**Crystals with the cubic perovskite structure: volume per atom, formation energy and band gap**

SIESTA 5.4.2 calculations at the PW91 level provide the volume per atom, formation energy and band gap listed here for 8 crystals with the cubic perovskite structure. The column for mean atomic mass is derived from the formula alone.

| crystal | volume per atom (Å³) | mean atomic mass (u) | formation energy (eV/atom) | band gap (eV) |
|---|---|---|---|---|
| BaTiO3 | 12.985 | 46.6 | −3.303 | 1.72 |
| LaScO3 | 13.440 | 46.4 | −3.584 | 2.84 |
| CsGeCl3 | 30.482 | 62.4 | −1.573 | 1.04 |
| CsHgCl3 | 31.191 | 88.0 | −1.474 | 0.00 |
| CsCdBr3 | 35.659 | 97.0 | −1.467 | 0.48 |
| CsHgBr3 | 36.787 | 114.6 | −1.293 | 0.00 |
| CsPbCl3 | 37.503 | 89.3 | −1.737 | 2.16 |
| CsCaBr3 | 38.334 | 82.5 | −2.253 | 4.46 |

Where the volume per atom is larger, the mean atomic mass tends to be higher too. One exception is CsCaBr3: its volume per atom is larger than that of CsCdBr3 (38.334 Å³ against 35.659 Å³), yet its mean atomic mass is lower (82.5 u against 97.0 u). With 38.334 Å³, CsCaBr3 has the largest volume per atom listed, while BaTiO3 has the smallest at 12.985 Å³. Averaged over the 3 crystals that contain bromine, the volume per atom is 36.927 Å³. For the rest it is 25.120 Å³.